Crystals of space group Fm-3m compared by maximum atomic spin moment, volume per atom, density and degree of spin polarisation near the Fermi level

Listed here are 8 crystals of space group Fm-3m with their maximum atomic spin moment, volume per atom, density and degree of spin polarisation near the Fermi level, all calculated at the PBE level using VASP.

| crystal | max. spin moment of an atom (μB) | volume per atom (Å³) | density (g/cm³) | degree of spin polarisation (%) |
|---|---|---|---|---|
| KCa2OsO6 | 0.4 | 15.32 | 4.40 | 32.86 |
| Ba2LiOsO6 | 0.3 | 13.78 | 6.84 | 35.71 |
| Ag3Mo | 0.8 | 17.26 | 10.09 | 60.40 |
| K2CoAgF6 | 2.7 | 15.69 | 3.80 | 69.78 |
| Ni3Ag | 0.6 | 12.65 | 9.32 | 74.00 |
| Cs2TlNiF6 | 1.0 | 18.95 | 5.63 | 99.40 |
| K2NiAgF6 | 1.1 | 15.13 | 3.94 | 99.61 |
| Sr2ZrFeO6 | 1.7 | 12.52 | 5.55 | 99.99 |

In most cases a crystal with a larger maximum atomic spin moment also has a higher degree of spin polarisation near the Fermi level. One exception is K2CoAgF6, whose maximum atomic spin moment of 2.7 μB is larger than the 1.0 μB of Cs2TlNiF6, whilst its degree of spin polarisation near the Fermi level, 69.78 %, is lower than 99.40 %. Of these crystals, K2CoAgF6 has the largest maximum atomic spin moment, at 2.7 μB, whilst Ba2LiOsO6 has the smallest maximum atomic spin moment, at 0.3 μB.